Tabulated formation energy and mean nearest-neighbour distance for crystals that contain zinc

The following table gives the calculated formation energy and mean nearest-neighbour distance of 20 crystals that contain zinc. The calculations were carried out with MACE-MPA-0 in MACE 0.3.16. Unlike the other quantities, the mean atomic mass follows from the formula and is not a calculated result.

| crystal | structure | formation energy (eV/atom) | mean atomic mass (u) | mean nearest-neighbour distance (Å) |
|---|---|---|---|---|
| Zn6Al3GaO12 | Cm | −2.09 | 33.4 | 1.95 |
| Sc4ZnCdO8 | F-43m | −3.01 | 34.7 | 2.10 |
| V4ZnC3 | P6_3/mmc | −0.47 | 38.1 | 2.12 |
| MgZn4CdO6 | P3 | −1.69 | 41.2 | 2.01 |
| ZnNiS4 | P2_1/c | −0.29 | 42.1 | 2.20 |
| Zn2Fe6BN | P4/mmm | −0.06 | 49.1 | 2.04 |
| ZnCdO2 | Pmn2_1 | −1.34 | 52.4 | 2.05 |
| ZnSnO2 | R3m | −1.25 | 54.0 | 2.09 |
| CaZn2 | P6/mmm | −0.29 | 56.9 | 2.80 |
| CaZn3Cu2 | Cmmm | −0.22 | 60.6 | 2.64 |
| Zn3Sb2P4 | P-43m | 0.14 | 62.6 | 2.58 |
| BaZnSO | Cmcm | −1.84 | 62.7 | 2.32 |
| Mg2Zn2CdSe5 | R3m | −0.90 | 68.7 | 2.54 |
| Zn4Te2SeS | Pm | −0.59 | 78.5 | 2.47 |
| Zn4Cd2Te3S3 | Cm | −0.56 | 80.4 | 2.49 |
| Eu3Zn6As4P2 | C2/m | −0.71 | 80.7 | 2.60 |
| Zn2TeSe | P3m1 | −0.58 | 84.3 | 2.54 |
| Zn3CdTe2Se2 | Pm | −0.57 | 90.2 | 2.57 |
| SrZn2Sb2 | P-3m1 | −0.49 | 92.4 | 2.86 |
| ZnIn2Pd | Pmm2 | −0.19 | 100.4 | 2.83 |

The mean nearest-neighbour distance ranges from 1.95 Å for Zn6Al3GaO12 to 2.86 Å for SrZn2Sb2. A tendency is seen for the mean nearest-neighbour distance to increase with the mean atomic mass: crystals with a higher mean atomic mass mostly show a larger mean nearest-neighbour distance. Comparison of Zn4Cd2Te3S3 with CaZn2 shows a departure from this pattern. The mean atomic mass of Zn4Cd2Te3S3 is higher (80.4 u compared with 56.9 u), whereas its mean nearest-neighbour distance is smaller (2.49 Å compared with 2.80 Å). Some of these crystals exist only on paper, and calculations of this kind do not show which of them can be made.